## Formation energy and volume per atom of crystals that contain holmium

This table gives calculated values of formation energy and volume per atom for 10 crystals that contain holmium. The calculations were done with PBE in VASP 6.6.1. Bear in mind that the mean atomic mass needs no calculation of this kind, since it comes straight from the formula.

```
crystal	formation energy (eV/atom)	mean atomic mass (u)	volume per atom (Å³)
Ho2Lu3In4Ni2 (Pbam)	-0.53	130.1	22.7
HoCo4Sb12 (Im-3)	-0.22	109.5	22.9
HoMnGe (Pnma)	-0.53	97.5	19.1
HoMn2SbC (Cmcm)	-0.26	81.7	16.2
Ho3Al2Fe6 (Im-3m)	-0.20	80.3	16.4
HoNi3Ge7 (R-3c)	-0.27	77.2	16.2
Ho2NiS4 (Pnma)	-1.71	73.8	20.2
LaHoMn2Co8 (Immm)	-0.04	73.8	14.7
Ho3Ni11C4 (P6/mmm)	-0.15	66.0	11.6
Ho3Mn11C4 (Cmmm)	-0.07	63.7	12.2
```

The largest volume per atom in this table is that of HoCo4Sb12, 22.9 Å³, while the smallest is that of Ho3Ni11C4, 11.6 Å³. The volume per atom and the mean atomic mass tend to rise together in this table, although not without exception. Not every pair follows this. The mean atomic mass of Ho2NiS4 (73.8 u) is lower than that of HoMn2SbC (81.7 u), even though Ho2NiS4 has a larger volume per atom, 20.2 Å³ against 16.2 Å³. The 3 crystals that contain carbon have a mean volume per atom of 13.3 Å³, while the rest have a mean of 18.9 Å³.